### Crystals that contain gallium and their calculated longitudinal speed of sound, density and mean nearest-neighbour distance

Table 1 gives calculated values of longitudinal speed of sound, density and mean nearest-neighbour distance for 13 crystals that contain gallium. The calculations used GFN1-xTB and were run in tblite. The column of mean atomic masses is derived from the formulas, not from the calculations.

| crystal | structure | mean atomic mass (u) | longitudinal speed of sound (km/s) | density (g/cm³) | mean nearest-neighbour distance (Å) |
|---|---|---|---|---|---|
| YAl2Ga5O12 | R3 | 34 | 5.48 | 5.42 | 1.91 |
| Al5GaP6 | P31m | 33 | 6.82 | 2.50 | 2.40 |
| Al5Ga3As7P | Cm | 56 | 4.98 | 4.17 | 2.42 |
| AlGa3InAsP4 | Cm | 55 | 5.39 | 4.00 | 2.42 |
| Al4GaAs5 | Cm | 55 | 4.97 | 4.15 | 2.42 |
| AlGaInAs3 | Cc | 73 | 4.02 | 5.14 | 2.43 |
| AlGa3In2AsP5 | Cm | 58 | 5.26 | 4.13 | 2.43 |
| Ga4InAs2P3 | Cm | 64 | 4.98 | 4.53 | 2.44 |
| AlGa2As3 | C222 | 65 | 4.57 | 4.67 | 2.45 |
| Ga2AsP | R3m | 61 | 4.95 | 4.40 | 2.45 |
| Ga3InSbP3 | R3m | 67 | 4.84 | 4.58 | 2.47 |
| Ga4InAs5 | R3m | 77 | 4.21 | 5.26 | 2.48 |
| GaIn5P6 | P3m1 | 69 | 4.86 | 4.45 | 2.54 |

Across the table, the longitudinal speed of sound is highest for Al5GaP6 and lowest for AlGaInAs3. The two values are 6.82 km/s and 4.02 km/s. The data show a tendency for the mean atomic mass and the longitudinal speed of sound to move in opposite directions. A crystal with a higher mean atomic mass mostly has a lower longitudinal speed of sound. One exception concerns AlGa3In2AsP5 and Al4GaAs5. Of the two, AlGa3In2AsP5 has the higher mean atomic mass, at 58 u compared with 55 u. Its longitudinal speed of sound of 5.26 km/s is nevertheless higher than the 4.97 km/s found for Al4GaAs5. GaIn5P6 likewise breaks the pattern relative to AlGa2As3. It has the higher mean atomic mass of the two, 69 u compared with 65 u. Its longitudinal speed of sound is nonetheless higher, 4.86 km/s compared with 4.57 km/s. A mean longitudinal speed of sound of 4.81 km/s is found for the 9 crystals that contain arsenic. The other crystals give a mean of 5.50 km/s.